**Table of mean nearest-neighbour distance and formation energy for crystals that contain indium**

Calculations with PBEsol, run in VASP, provide the mean nearest-neighbour distance and formation energy of the 8 crystals that contain indium below. The calculations do not produce the mean atomic mass. The formula alone determines it.

\begin{tabular}{lrrrr}
\hline
crystal & structure & mean nearest-neighbour distance (Å) & mean atomic mass (u) & formation energy (eV/atom) \\
\hline
AlIn2B3N6 & P31m & 1.68 & 31.09 & -0.321 \\
Al3In2As4N & R3m & 2.35 & 62.43 & -0.220 \\
In2BAsP2 & I-4m2 & 2.33 & 62.89 & 0.098 \\
GaInAg2S4 & I-42m & 2.37 & 66.07 & -0.460 \\
In4SiPbP4 & Amm2 & 2.51 & 81.85 & 0.100 \\
MgInSe2I & P2/m & 2.68 & 84.79 & -0.645 \\
In3Pd & I4/mmm & 3.07 & 112.72 & -0.108 \\
InNi2AuBi & P3m1 & 2.62 & 127.63 & -0.077 \\
\hline
\end{tabular}

Knowing the formation energy of a crystal here says little about its mean atomic mass.